Calculated Young's modulus and elastic constant C12: crystals of two elements

Calculations with optB88-vdW in SIESTA gave Young's modulus and elastic constant C12 for 19 crystals of two elements. The table collects the results.

\begin{tabular}{lrr}
\hline
crystal & Young's modulus (GPa) & C12 (GPa) \\
\hline
LaCd (CsCl type) & 51 & 48.98 \\
InF3 (R-3c) & 60 & 30.97 \\
WP (WC type) & 336 & 132.30 \\
ZrO2 (P4\_2/nmc) & 162 & 213.00 \\
HgTe (wurtzite) & 27 & 41.66 \\
SnO (P4/nmm) & 51 & 76.91 \\
ZnO (rock salt) & 241 & 154.01 \\
SiO2 (P4\_2/mnm) & 466 & 200.71 \\
GaF3 (R-3c) & 115 & 8.65 \\
MoP (WC type) & 320 & 116.31 \\
CdTe (zinc blende) & 35 & 37.55 \\
IrO2 (rutile) & 231 & 271.60 \\
AlSb (zinc blende) & 72 & 35.80 \\
NaPt2 (cubic Laves) & 180 & 93.25 \\
TiPd3 (Cu3Au type) & 225 & 145.54 \\
IrPb (P6/mmm) & 115 & 100.14 \\
LaIn (CsCl type) & 51 & 46.61 \\
Na2Zn (I4/mcm) & 32 & 17.14 \\
CdCl2 (R-3m) & 28 & 21.28 \\
\hline
\end{tabular}

The elastic constant C12 ranges from 8.65 GPa for GaF3 to 271.60 GPa for IrO2. Where the Young's modulus is higher, the elastic constant C12 is usually higher too.

Compare GaF3 with HgTe. The Young's modulus of GaF3 is higher: 115 GPa against 27 GPa. The elastic constant C12 of GaF3 is lower: 8.65 GPa against 41.66 GPa. Averaged over the 5 crystals that contain oxygen, the elastic constant C12 is 183.25 GPa. Averaged over the others, it is 62.58 GPa.